Here we look at 10 films with (010) faces. For each one, the density of states near the Fermi level and work function were computed with PBEsol, using SIESTA 5.4.2, and the results are collected in the table. The structures used here were relaxed beforehand with PBE, another method.

```
crystal           crystal structure    film  DOS within 0.2 eV of the Fermi level (states/eV per atom)  work function (eV)
Ni3Pd2PtSi3(010)               Amm2  15.9 Å                                                       0.30                4.68
Hf3CN2(010)                    Immm   4.6 Å                                                       0.34                2.13
TaNb2CN2(010)                  Imm2   4.4 Å                                                       0.36                3.20
TiVO4(010)                     Cmmm  13.2 Å                                                       0.38                5.36
MoSiGe(010)                    Cmmm  12.1 Å                                                       0.41                4.39
TiNbSi4(010)                   Amm2   7.1 Å                                                       0.48                4.42
ZrTiNbN3(010)                  Imm2   8.9 Å                                                       0.48                2.59
Mo2C(010)                      Pbcn  12.1 Å                                                       0.66                3.86
Ta3CN2(010)                    Ama2   4.5 Å                                                       0.89                4.36
FeCo(010)                    P2_1/m   8.0 Å                                                       0.96                4.71
```

Plotting work function against density of states near the Fermi level for these crystals would give no clear trend. Scanning the density of states near the Fermi level column, you will find the largest value for FeCo(010), at 0.96 states/eV per atom, and the smallest for Ni3Pd2PtSi3(010), at 0.30 states/eV per atom.